For this screening we calculated the change in volume per atom and distance to the site's neighbours of 9 point defects in crystals that contain molybdenum using MACE-MPA-0 as implemented in MACE, and the results are collected in the table.

```
crystal,crystal structure,defect,change in volume (%),mean distance to neighbours (Å)
WMo,CsCl type,12.5% Pb,2.84,2.8431
Mo3Ge,Pm-3n,"Sn-doped, cell of 32 atoms",1.16,2.8354
TaWMo2,Heusler,"Nb-doped, cell of 32 atoms",0.43,2.7950
TaNbAl12Mo2,Pmmm,4.17% Ni,-0.27,2.7461
TaWMo2Si8,Pmmm,6.25% In,2.23,2.7138
MoAs,P6_3/mmc,25% P,-3.14,2.4446
MoP,P6_3/mmc,6.25% C,-1.39,2.3030
Mo3Si5C8,P3m1,4.17% N,-0.81,1.9366
MoB2,P6_3/mmc,12.5% C,-2.78,1.7142
```

The largest distance to the site's neighbours belongs to WMo with 12.5% Pb and the smallest distance to the site's neighbours to MoB2 with 12.5% C, with 2.8431 Å and 1.7142 Å respectively. The change in volume per atom and the distance to the site's neighbours follow each other fairly well. A larger change in volume per atom usually means a larger distance to the site's neighbours. An exception to this trend shows up with TaWMo2Si8 with 6.25% In and Nb-doped TaWMo2. Although TaWMo2Si8 with 6.25% In has the larger change in volume per atom of the two (2.23 % against 0.43 %), its distance to the site's neighbours is smaller, at 2.7138 Å against 2.7950 Å. Mo3Si5C8 with 4.17% N does not follow the tendency either. Its change in volume per atom of -0.81 % is larger than the -3.14 % of MoAs with 25% P, while its distance to the site's neighbours of 1.9366 Å is smaller than that of MoAs with 25% P, which is 2.4446 Å. Of all the crystals, 3 contain tungsten. Their mean distance to the site's neighbours is 2.7840 Å, against 2.3300 Å for the remaining ones.